Listed below are the work function, surface energy and mean nearest-neighbour distance of 8 films with (001) faces, each of them calculated at the PBE level with VASP.

| crystal | crystal structure | film | work function (eV) | surface energy (J/m²) | mean nearest-neighbour distance (Å) |
|---|---|---|---|---|---|
| Sr2FeO4(001) | I4/mmm | 6.2 Å | 2.482 | 0.518 | 2.12 |
| LaAs(001) | rock salt | 12.4 Å | 3.705 | 0.559 | 3.04 |
| W3Mo2Si10(001) | Fmmm | 11.4 Å | 4.289 | 2.293 | 2.55 |
| ScN(001) | rock salt | 18.0 Å | 3.573 | 1.179 | 2.23 |
| LaP(001) | rock salt | 15.1 Å | 3.721 | 0.593 | 2.97 |
| ZrTa2C3(001) | Immm | 14.5 Å | 4.234 | 3.617 | 2.23 |
| Cu2Rh(001) | I4/mmm | 10.9 Å | 4.483 | 1.525 | 2.58 |
| Al4Ni(001) | I4/m | 3.9 Å | 4.152 | 0.951 | 2.54 |

Of all the crystals listed, ZrTa2C3(001) shows the highest surface energy (3.617 J/m²), while the lowest surface energy belongs to Sr2FeO4(001) (0.518 J/m²). In most cases, a crystal whose surface energy is higher than that of another also has the larger work function of the two, though some pairs depart from this pattern. The comparison between ScN(001) and LaP(001) does not fit this picture. The surface energy of ScN(001) is 1.179 J/m², higher than the 0.593 J/m² of LaP(001), but the work function of ScN(001) is smaller, at 3.573 eV compared with 3.721 eV. A further exception is found for ZrTa2C3(001) and Cu2Rh(001). Of the two, ZrTa2C3(001) has the higher surface energy (3.617 J/m² against 1.525 J/m²), yet its work function of 4.234 eV is smaller than the 4.483 eV of Cu2Rh(001).